**Computed ionisation energy, electron affinity and minimum direct gap in sheets that contain tin**

Here are the ionisation energy, electron affinity and minimum direct gap I got for 7 sheets that contain tin. All values were calculated in GPAW with PBE. The geometries came from an earlier relaxation with PBE+D3(BJ).

```
crystal                     form  ionisation energy (eV)  electron affinity (eV)  minimum direct gap (eV)
PtSnSe4                 3 layers                     5.2                     4.9                    0.573
SnSe2               single layer                     5.8                     5.0                    1.193
GeSn2Se6            single layer                     5.8                     5.3                    0.841
PtSnS4                  3 layers                     6.0                     4.9                    1.315
HfSnS4              single layer                     6.5                     6.3                    0.942
SnS2      turned 180°, S over Sn                     6.7                     5.3                    1.671
HfSn2S6                 2 layers                     6.8                     5.8                    1.014
```

For the 4 crystals that contain sulfur, the electron affinity averaged 5.6 eV, compared with 5.1 eV for the remaining ones. There was a general tendency for a larger electron affinity to go with a higher ionisation energy. SnSe2 and PtSnS4 did not fit this. The electron affinity of SnSe2 was larger (5.0 eV against 4.9 eV), but its ionisation energy was lower, 5.8 eV against 6.0 eV.